**A table of formation energy and band gap for crystals of space group R3m that contain sulfur**

Using Quantum ESPRESSO 7.5 with PBE, I calculated the formation energy and band gap of 6 crystals of space group R3m that contain sulfur, and these are the values. Unlike the other columns, the mean atomic mass follows directly from the formula.

```
crystal    formation energy (eV/atom)  band gap (eV)  mean atomic mass (u)
Hg4TeSeS2                     -0.1257            0.0                134.13
Hg7Se5S2                      -0.1927            0.0                133.08
GeSn4Te4S                     -0.2554            0.3                108.99
Cd7Se5S2                      -0.6337            0.5                 88.99
Pb5Te4S                       -0.2803            0.6                157.85
Zn7Se5S2                      -0.7264            1.2                 65.47
```

Most crystals with a larger band gap have a lower formation energy. Compared with Cd7Se5S2, Pb5Te4S has a larger band gap (0.6 eV against 0.5 eV) and still a formation energy that is higher (-0.2803 eV/atom against -0.6337 eV/atom). The series Zn7Se5S2 1.2 eV, Cd7Se5S2 0.5 eV, Hg7Se5S2 0.0 eV changes a single element down its group, and the band gap falls step by step.